**Computed values for crystals that contain silicon: Poisson's ratio and Young's modulus**

The table below lists the Poisson's ratio and Young's modulus of 15 crystals that contain silicon, all calculated with SevenNet-0 in SevenNet 0.13.0.

| crystal | structure | Poisson's ratio | Young's modulus (GPa) |
|---|---|---|---|
| CoSi2 | fluorite | 0.46 | 37 |
| Mg2SiGeAs4 | I-4 | 0.36 | 46 |
| ZrPtRuSi2 | I-4m2 | 0.45 | 51 |
| HfSiO4 | F-43m | 0.41 | 61 |
| MgSiO3 | Ibam | 0.37 | 90 |
| Si5Ge3SnC3 | Cm | 0.34 | 97 |
| Zr3PtSi4 | Pm | 0.37 | 99 |
| Nb8Ni2SiSn | P422 | 0.41 | 101 |
| CoPtSiGe | Pm | 0.38 | 112 |
| Zr2HfWSi4 | Pm | 0.36 | 138 |
| V5CrSi2 | P-4m2 | 0.37 | 155 |
| LiIr2Si | Heusler | 0.37 | 178 |
| Mg2SiSnN4 | P2_1 | 0.28 | 183 |
| Mg2Zn2SiGeO8 | Imm2 | 0.30 | 209 |
| SiGeSn2O8 | C2/m | 0.29 | 277 |

Of all the entries, Mg2SiSnN4 shows the lowest Poisson's ratio and CoSi2 the highest, with values of 0.28 and 0.46 respectively. The Poisson's ratio and the Young's modulus tend to move in opposite directions: most crystals with a higher Poisson's ratio have a lower Young's modulus.

The comparison of Nb8Ni2SiSn with Mg2SiGeAs4 runs against this pattern. Although Nb8Ni2SiSn has a higher Poisson's ratio (0.41 versus 0.36), its Young's modulus of 101 GPa is higher than that of Mg2SiGeAs4 (46 GPa). Another case that runs against the tendency involves V5CrSi2 and Si5Ge3SnC3. The Poisson's ratio is higher for V5CrSi2, at 0.37, than for Si5Ge3SnC3, at 0.34, whereas the Young's modulus is higher for V5CrSi2 (155 GPa) than for Si5Ge3SnC3 (97 GPa). The 4 crystals that contain magnesium have a mean Poisson's ratio of 0.33, compared with 0.38 for the others.

A calculation of this kind does not reveal whether a crystal can be made. Some of the crystals considered here exist only on paper.